Calculated refractive index, elastic constant C33 and static permittivity are given below for 9 crystals of space group R-3m. All values were obtained with PBEsol using Quantum ESPRESSO 7.5.

```
crystal	long-wavelength refractive index	C33 (GPa)	static relative permittivity
LiRhO2	2.734	162.1	23.7
Al4C3	2.847	374.6	17.3
Sr2BrN	2.262	90.8	15.2
SrHgO2	1.951	193.6	7.3
AlAuS2	2.852	352.1	10.7
B6Sb	2.923	308.2	9.4
NaRhO2	2.609	162.7	10.3
AgHF2	1.571	69.9	6.6
YInN2	2.968	317.4	36.9
```

The refractive index and the elastic constant C33 tend to go up and down together across the table. The tendency does not hold for Al4C3 and B6Sb. Although Al4C3 has a higher elastic constant C33 (374.6 GPa, against 308.2 GPa for B6Sb), its refractive index of 2.847 is lower than the 2.923 of B6Sb.